# Density of states near the Fermi level, elastic constant C33 and bulk modulus for a set of crystals that contain lead

Calculations with PBE in the unnamed code were carried out for 16 crystals that contain lead. The table gives the resulting density of states near the Fermi level, elastic constant C33 and bulk modulus.

| crystal | structure | DOS within 0.2 eV of the Fermi level (states/eV per atom) | C33 (GPa) | bulk modulus (GPa) |
|---|---|---|---|---|
| SiPb3Se | P3m1 | 0.4 | 24.8 | 19.7 |
| NbPb2 | P6_222 | 0.6 | 202.8 | 84.2 |
| InPt5Pb | P4/mmm | 0.5 | 203.2 | 151.3 |
| YScPb | I4/mmm | 1.3 | 140.2 | 59.8 |
| GePb2 | I-4m2 | 0.3 | 38.9 | 31.4 |
| Al2SnPbO6 | P4/mmm | 0.2 | 290.6 | 164.4 |
| Zn2PbSe2S | P-3m1 | 0.1 | 113.0 | 63.9 |
| NiPb3P4 | I-42m | 0.3 | 71.6 | 52.5 |
| Si4Ge5Pb | I-4m2 | 0.1 | 100.4 | 61.7 |
| Si2Pb | P3m1 | 0.1 | 104.9 | 51.1 |
| Ni3SnPbS2 | R-3m | 0.5 | 75.1 | 60.7 |
| Ge3Pb | P-4m2 | 0.1 | 68.3 | 44.1 |
| Ge2Pb3C | P3m1 | 0.3 | 80.6 | 41.6 |
| GePb3C2 | I-4m2 | 0.2 | 64.4 | 55.4 |
| Si2Ge2PbC | P3m1 | 0.3 | 85.3 | 56.4 |
| Si2SnPb5 | P3m1 | 0.3 | 59.0 | 31.1 |

Of the crystals in the table, Al2SnPbO6 has the highest bulk modulus (164.4 GPa) and SiPb3Se the lowest (19.7 GPa). On the whole, the bulk modulus is higher where the elastic constant C33 is higher, though the tendency is not strict.

Si2Pb and Ni3SnPbS2 run against this tendency. Si2Pb has the higher elastic constant C33 of the two (104.9 GPa against 75.1 GPa), yet its bulk modulus is lower (51.1 GPa against 60.7 GPa). Although the elastic constant C33 is almost identical for NbPb2 and InPt5Pb, at 202.8 GPa and 203.2 GPa, their bulk modulus differs markedly: 84.2 GPa against 151.3 GPa.